# Mean nearest-neighbour distance and effective electron mass for a set of single layers that contain tellurium

Below are the calculated mean nearest-neighbour distance and effective electron mass of 7 single layers that contain tellurium. All values were obtained with PBE+D3(BJ) in VASP.

```
crystal    mean nearest-neighbour distance (Å)  electron mass (mₑ)
TeO2                                     1.936                 0.5
Sb6Te8S                                  2.981                 0.1
GaTe                                     2.561                 0.3
Sb2TeSe2                                 2.904                 0.1
Bi2Sb4Te9                                3.029                 0.1
BiSbTe2S                                 2.961                 0.1
Bi5SbTe9                                 3.063                 0.1
```

Bi5SbTe9 shows the largest mean nearest-neighbour distance, 3.063 Å, while TeO2 shows the smallest mean nearest-neighbour distance, 1.936 Å. Where the mean nearest-neighbour distance is larger, the effective electron mass is usually smaller.